# Calculated mean nearest-neighbour distance and net spin moment per atom of crystals that contain chromium

We calculated the mean nearest-neighbour distance and net spin moment per atom of 13 crystals that contain chromium with WC, using SIESTA 5.4.2. The values are collected below.

```
crystal	structure	mean nearest-neighbour distance (Å)	net moment per atom (μB)
Li2CrCoP2	P-4m2	2.38	0.3
Cr2CuSe4	spinel	2.41	0.7
Cr4Sn2CN	P-3m1	2.20	0.5
CuCrO2	R-3m	1.88	0.8
CrSb2	Pnn2	2.69	0.0
SrCrO3	cubic perovskite	2.05	0.0
TiCrPb2O6	P4/mmm	2.09	0.2
CrReO4	P-43m	1.81	0.8
CrO2	P4_2/mnm	1.88	0.7
BaCrTeS	Pmm2	2.67	1.0
Ta5CrC6	Cmmm	2.17	0.2
Li2CrSe2	P-4m2	2.55	0.8
ZrCrN2	P-3m1	2.15	0.6
```

With a mean nearest-neighbour distance of 2.69 Å for CrSb2 and 2.67 Å for BaCrTeS, the two are close in mean nearest-neighbour distance, yet their net spin moments per atom differ clearly: 0.0 μB against 1.0 μB. We see no clear link between the mean nearest-neighbour distance and the net spin moment per atom among these crystals.